**Computed maximum atomic spin moments for crystals of space group I-42m**

For 15 crystals of space group I-42m, the maximum atomic spin moments given below were calculated with HSE06 in VASP. Structural relaxation preceded these calculations and used r2SCAN. Unlike the other columns, the mean atomic mass comes from the formula, not from the calculations.

```
crystal     mean atomic mass (u)  max. spin moment of an atom (μB)
Cu2SiO4                       31                              0.77
SrCaRu2O6                     43                              1.45
BaCaRu2O6                     48                              1.42
KLaRu2O6                      48                              1.40
RbV2BiO6                      49                              1.16
Hf2TiNbO8                     52                              0.80
CaRu2PbO6                     55                              1.43
Cu3BiO4                       58                              0.61
TiFeCu2Se4                    68                              3.51
FeCu2GeSe4                    71                              3.50
CoCu2GeSe4                    72                              2.52
Mn2GaAgSe4                    75                              4.51
FeCu2SnSe4                    77                              3.50
MnCu2GeTe4                    96                              4.46
CoCu2GeTe4                    96                              2.46
```

The smallest maximum atomic spin moment, 0.61 μB, belongs to Cu3BiO4, and the largest, 4.51 μB, to Mn2GaAgSe4. Ordered by mean atomic mass, the crystals fall roughly into the same order of maximum atomic spin moment. Compared with SrCaRu2O6, Cu3BiO4 has a higher mean atomic mass (58 u against 43 u) but a smaller maximum atomic spin moment (0.61 μB against 1.45 μB), contrary to the trend. A mean maximum atomic spin moment of 1.13 μB is found for the 8 crystals that contain oxygen, compared with 3.49 μB for all others. Some of the crystals considered exist only on paper, and calculations of this kind cannot show whether all of them can be made.